# Crystals that contain tellurium: band gap and effective electron mass

For 10 crystals that contain tellurium, the table gives the band gap and effective electron mass obtained from LDA calculations in SIESTA. Relaxation of the crystal structures had been done beforehand with r2SCAN+D3(BJ). Mean atomic masses in the table follow directly from the formulas and are not results of the calculations.

| crystal | band gap (eV) | mean atomic mass (u) | electron mass (mₑ) |
|---|---|---|---|
| Mo4Te6SeS (Pm) | 0.32 | 105 | 0.8 |
| CrGeTe3 (R-3) | 0.35 | 101 | 0.3 |
| Bi4Te3S3 (R3m) | 0.36 | 131 | 0.2 |
| Ga3In3Te2Se4 (Cm) | 0.39 | 94 | 0.1 |
| HgPbTe2 (R3m) | 0.41 | 166 | 0.3 |
| MoTeSe (R3m) | 0.68 | 101 | 0.6 |
| Mo2TeSe3 (Imm2) | 0.74 | 93 | 0.7 |
| Ga6Te4SeS (Cm) | 0.89 | 87 | 0.3 |
| Ga3Te2S (C2/m) | 0.91 | 83 | 0.3 |
| Ga2TeSe (Cm) | 0.97 | 87 | 0.2 |

In general, a higher mean atomic mass goes with a smaller band gap in this table. Compare HgPbTe2 and CrGeTe3. Although the mean atomic mass of HgPbTe2 is higher (166 u against 101 u), its band gap (0.41 eV) is larger than the 0.35 eV of CrGeTe3.

With a mean atomic mass of 94 u for Ga3In3Te2Se4 and 93 u for Mo2TeSe3, the two are almost alike in this respect, while their band gaps of 0.39 eV and 0.74 eV differ clearly. Among these crystals, Ga2TeSe has the largest band gap, at 0.97 eV, while Mo4Te6SeS has the smallest, at 0.32 eV. On average, the band gap is 0.79 eV for the 4 crystals that contain gallium and 0.48 eV for the rest.